Results for films that contain platinum: mean nearest-neighbour distance and work function

For 14 films that contain platinum, mean nearest-neighbour distance and work function were calculated with PBEsol using VASP. The results are given below.

```
crystal            crystal structure                     film  mean nearest-neighbour distance (Å)  work function (eV)
LiZr4CuPt2(110)                    –   9 Å, Li at the surface                               2.8182                 3.9
Zn2Ag3Pt3(111)                     –   9 Å, Pt at the surface                               2.6839                 5.3
PtTe2(10-10)                       –  14 Å, Te at the surface                               2.6530                 4.8
InPt4Sb(010)                    C2/m                    5.9 Å                               2.6195                 4.9
ZnCuPt2(110)                 Heusler                    8.5 Å                               2.5809                 5.2
Al4CdPt(11-20)                  R-3m                    4.3 Å                               2.5265                 4.2
PtTeSe(010)                   P2_1/m                    5.9 Å                               2.5038                 5.1
VNiPt(001)                      C2/c                    6.4 Å                               2.5036                 5.1
Pd5PtGe3(010)                   Amm2                   17.3 Å                               2.4895                 4.8
AlCo2Pt(110)                    Pmmm                    8.5 Å                               2.4871                 5.0
Al4Co2NiPt(110)               P4/mmm                    4.0 Å                               2.4686                 4.9
Ti2Pt2SiGe(11-20)                R3m                    4.2 Å                               2.4324                 4.2
MnFe3NiPt(110)                  P4mm                    3.6 Å                               2.4193                 4.7
NiPt2RuSi4(110)                    –   9 Å, Ru at the surface                               2.3547                 5.1
```

Of all entries, Zn2Ag3Pt3(111) has the largest work function, 5.3 eV, and LiZr4CuPt2(110) the smallest, 3.9 eV. Sorting the entries by mean nearest-neighbour distance does not produce any recognizable order in work function.